Calculated minimum direct gap, density and lattice parameter c for 8 crystals of space group Cmmm (vdW-DF, SIESTA). Unlike the other columns, the mean atomic mass follows from the formula alone.

| crystal | mean atomic mass (u) | minimum direct gap (eV) | density (g/cm³) | c (Å) |
|---|---|---|---|---|
| HfSnO4 | 60.2 | 1.79 | 7.594 | 3.277 |
| Ta2O5 | 63.1 | 2.75 | 7.291 | 3.907 |
| HfSiO4 | 45.1 | 1.89 | 7.043 | 3.013 |
| Ba2SrHfTi2O9 | 52.0 | 2.18 | 6.253 | 4.117 |
| Ba2SrTi2SnO9 | 48.0 | 2.31 | 5.772 | 4.114 |
| Ba2SrZrTi2O9 | 46.2 | 2.14 | 5.510 | 4.131 |
| ZrTiO4 | 33.8 | 2.09 | 4.619 | 3.168 |
| TiSiO4 | 23.3 | 1.09 | 4.040 | 2.837 |

There is a general tendency here for a larger minimum direct gap to go with a larger lattice parameter c. The trend fails for Ta2O5 and Ba2SrZrTi2O9. Although the minimum direct gap of Ta2O5 is larger (2.75 eV, against 2.14 eV), its lattice parameter c is smaller, at 3.907 Å against 4.131 Å. The largest minimum direct gap in the table is that of Ta2O5 (2.75 eV), the smallest that of TiSiO4 (1.09 eV). Caution: some of these crystals exist only on paper, and the calculations cannot tell which of them can be made.